Calculated substitution energy and density of states near the Fermi level of point defects in crystals that contain niobium

The table below collects the calculated substitution energy and density of states near the Fermi level of 10 point defects in crystals that contain niobium, obtained with PBEsol in GPAW.

```
crystal,crystal structure,defect,substitution energy (eV),DOS within 0.4 eV of the Fermi level (states/eV per atom)
Zr2TaNbN4,Pmm2,"Pb-doped, cell of 32 atoms",6.493,0.343
Nb4WCN4,P3m1,"S-doped, cell of 40 atoms",2.374,0.256
Ta3NbS8,–,"As-doped, sheet, cell of 36 atoms",2.242,0.595
TiNbH4,R-3m,"Mn-doped, cell of 24 atoms",1.748,0.346
TaNb2N3,P-6m2,"W-doped, cell of 24 atoms",1.504,0.097
TaNbC,P3m1,"Cr-doped, cell of 27 atoms",1.250,0.411
Ti2TaNbRu4,R-3m,"W-doped, cell of 32 atoms",1.147,1.113
NbSbTe4,P2/m,"Sn-doped, cell of 24 atoms",0.512,0.515
TaNbWSi6,P2,"Ga-doped, cell of 36 atoms",0.421,0.309
NbSiC2,P6_3mc,"Al-doped, cell of 32 atoms",-0.047,0.376
```

No clear connection between the substitution energy and the density of states near the Fermi level appears in these data. On average, the density of states near the Fermi level is 0.232 states/eV per atom for the 3 crystals that contain nitrogen, against 0.524 states/eV per atom for the rest. Between W-doped TaNb2N3 and W-doped Ti2TaNbRu4 lies the full spread in density of states near the Fermi level, from 0.097 states/eV per atom to 1.113 states/eV per atom. All defects considered here are neutral, with energies given for atoms exchanged with the pure elements.